**Calculated mean nearest-neighbour distance and band gap for crystals that contain fluorine**

The table gives mean nearest-neighbour distance and band gap for 11 crystals that contain fluorine, calculated with PBE in VASP 6.6.1. Unlike the other columns, mean atomic mass is taken from the formula, not calculated.

| crystal | structure | mean atomic mass (u) | mean nearest-neighbour distance (Å) | band gap (eV) |
|---|---|---|---|---|
| Ca2Ru2N3F3 | Fmm2 | 38.1 | 2.0056 | 0.0 |
| LiCr2InF8 | I422 | 31.5 | 2.0347 | 0.4 |
| ScF3 | R-3c | 25.5 | 2.0356 | 6.1 |
| Li2AgF3 | C2/m | 29.8 | 2.0693 | 2.1 |
| CaHfO2F2 | R3m | 48.1 | 2.1653 | 4.5 |
| MgZnF4 | I4_1/amd | 27.6 | 2.1721 | 4.3 |
| SrHfO2F2 | R3m | 56.0 | 2.1885 | 4.6 |
| LiF | CsCl type | 13.0 | 2.2119 | 7.6 |
| Hg2NF | R3m | 108.5 | 2.2704 | 0.0 |
| DyBi2O4F | P4/mmm | 82.9 | 2.3825 | 0.0 |
| SrCa2F6 | Immm | 31.3 | 2.4073 | 6.9 |

Mean atomic mass and band gap tend to move in opposite directions in this table. An exception is SrHfO2F2. Its mean atomic mass, 56.0 u, is higher than that of LiCr2InF8, 31.5 u, but its band gap, 4.6 eV, is larger than the 0.4 eV of LiCr2InF8.

The tendency likewise fails for CaHfO2F2 against Li2AgF3: a higher mean atomic mass (48.1 u against 29.8 u) goes with a larger band gap (4.5 eV against 2.1 eV). LiCr2InF8 and SrCa2F6 have nearly the same mean atomic mass, 31.5 u and 31.3 u, but clearly different band gaps, 0.4 eV and 6.9 eV. With PBE, calculated band gaps usually come out smaller than measured.